## Table: elastic constant C12 and Poisson's ratio of crystals that contain rubidium

Below are 14 crystals that contain rubidium. Their elastic constant C12 and Poisson's ratio come from calculations with SevenNet-l3i5, run in SevenNet 0.13.0. Keep in mind that the mean atomic mass is fixed by the formula. It is not an outcome of the calculations.

| crystal | C12 (GPa) | Poisson's ratio | mean atomic mass (u) |
|---|---|---|---|
| RbKMg2F6 (Fm-3m) | 39 | 0.2346 | 29 |
| RbKMg2F6 (P4/mmm) | 40 | 0.2362 | 29 |
| RbZn2BO3F2 (R32) | 40 | 0.2576 | 35 |
| RbLaHf2O6 (P4/mmm) | 77 | 0.2689 | 68 |
| RbLaZr2O6 (P4/mmm) | 73 | 0.2788 | 50 |
| Rb2Sn2O5 (P4/mmm) | 110 | 0.2888 | 54 |
| RbKZn2F6 (P4/mmm) | 47 | 0.2891 | 37 |
| CsRbSnCl6 (F-43m) | 7 | 0.2985 | 61 |
| Rb2Zr2O5 (P4/mmm) | 129 | 0.3161 | 48 |
| RbSnF3 (cubic perovskite) | 23 | 0.3295 | 52 |
| RbPbBr3 (cubic perovskite) | 7 | 0.3312 | 106 |
| RbLaRu2O6 (P4/mmm) | 94 | 0.3316 | 52 |
| CsRbClF (P4mm) | 11 | 0.3584 | 68 |
| RbPbI3 (cubic perovskite) | 10 | 0.3647 | 135 |

Sorting the rows by mean atomic mass reveals a pattern. Crystals whose mean atomic mass is higher tend to have a Poisson's ratio that is higher, though not in every case. The tendency does not hold everywhere. Take RbLaHf2O6 and Rb2Zr2O5. The mean atomic mass of RbLaHf2O6 is 68 u and that of Rb2Zr2O5 is 48 u, so RbLaHf2O6 has the higher mean atomic mass. Even so, the Poisson's ratio of RbLaHf2O6 is lower than that of Rb2Zr2O5, 0.2689 compared with 0.3161.

Likewise, compare CsRbSnCl6 with RbLaRu2O6. The mean atomic mass is higher for CsRbSnCl6, at 61 u rather than 52 u. The Poisson's ratio does not follow this order. It is lower for CsRbSnCl6, 0.2985 against 0.3316. The highest Poisson's ratio in this set belongs to RbPbI3, and the lowest Poisson's ratio belongs to RbKMg2F6 (Fm-3m). Their values are 0.3647 and 0.2346. For the Poisson's ratio, a mean of 0.2533 holds for the 3 crystals that contain potassium, and a mean of 0.3113 for the others.